The following table holds calculated values of the ionisation energy and electron affinity for 6 sheets that contain indium. The calculations were done with LDA in Quantum ESPRESSO 7.5. The crystal structures had been relaxed with r2SCAN before these calculations were made.

```
crystal	ionisation energy (eV)	electron affinity (eV)
Al4GaInTe3Se3	5.741	3.966
GaInSeS	5.672	4.005
GaIn3Te4	5.614	4.414
InSe	6.146	4.802
In2SeS	6.310	4.852
InS	6.533	4.938
```

The ionisation energy and the electron affinity broadly rise together: the crystals with a higher ionisation energy mostly have a larger electron affinity. This does not hold for Al4GaInTe3Se3 and GaIn3Te4. The ionisation energy of Al4GaInTe3Se3 is higher (5.741 eV against 5.614 eV), but its electron affinity is smaller, at 3.966 eV against 4.414 eV.